**Calculated density and mean nearest-neighbour distance of crystals that contain zinc**

Calculations with PBEsol in SIESTA 5.4.2 give the density and mean nearest-neighbour distance of the 17 crystals that contain zinc listed here.

```
crystal               density (g/cm³)  mean nearest-neighbour distance (Å)
Y3Mg2Zn (P-3m1)                  4.27                                3.143
K4ZnAsP (R3m)                    2.25                                2.852
HfZnAu2 (Heusler)               15.76                                2.795
MgZn5Te6 (P3m1)                  5.22                                2.665
Zn5FeTe6 (P3m1)                  5.56                                2.642
TiZn2Pt (Heusler)               11.08                                2.630
ZnRh (CsCl type)                10.64                                2.575
Zn2TeSe (Pmc2_1)                 5.42                                2.514
Zn2TeSe (R3m)                    5.42                                2.510
LiZnP (half-Heusler)             3.71                                2.467
ZnCd2S3 (P3m1)                   4.60                                2.436
Zn3HgS4 (Pm)                     5.19                                2.357
Sr2ZnReO6 (Fm-3m)                7.02                                2.101
ZnPdPb2O6 (R3)                   8.99                                2.081
Mg3ZnSn2O8 (R-3m)                5.17                                2.025
MgZn3Cd2O6 (P1)                  5.75                                1.995
La2ZnSiO6 (R-3)                  6.94                                1.959
```

In this table, the mean nearest-neighbour distance and the density show no clear relation to each other. With 2.642 Å and 2.630 Å, Zn5FeTe6 and TiZn2Pt are nearly matched in mean nearest-neighbour distance. In density, however, they differ clearly: 5.56 g/cm³ for Zn5FeTe6 and 11.08 g/cm³ for TiZn2Pt.